## Densities of states near the Fermi level computed for crystals of space group P-3m1

Values of densities of states near the Fermi level for 13 crystals of space group P-3m1 follow. They were calculated with LDA in GPAW 26.7.0. Geometries come from a prior relaxation with PBE+D3(BJ). Mean atomic masses follow from the formulas, not from the calculations.

```
crystal,mean atomic mass (u),DOS within 0.2 eV of the Fermi level (states/eV per atom)
ZrPt2Se6,106.13,0.16
LiMo3Se6,76.86,0.54
HfVSe4,90.89,0.42
HfTiSe4,90.37,0.22
GaSbCl,75.64,0.34
HfTeSe,128.35,0.32
GaSbBr,90.46,0.41
TaSn2Se6,99.13,0.27
GeSeS,61.22,0.23
TiAl2PbO6,40.50,0.40
Ga2SeS2,56.51,0.44
ReTeSe,130.93,0.74
GaSbI,106.13,0.40
```

These entries show no clear dependence of the mean atomic mass on the density of states near the Fermi level. At 0.74 states/eV per atom, the density of states near the Fermi level of ReTeSe is the highest density of states near the Fermi level in the table. At 0.16 states/eV per atom, that of ZrPt2Se6 is the lowest density of states near the Fermi level. Moving one element down its group does not shift the density of states near the Fermi level in one direction: GaSbCl 0.34 states/eV per atom, GaSbBr 0.41 states/eV per atom, GaSbI 0.40 states/eV per atom.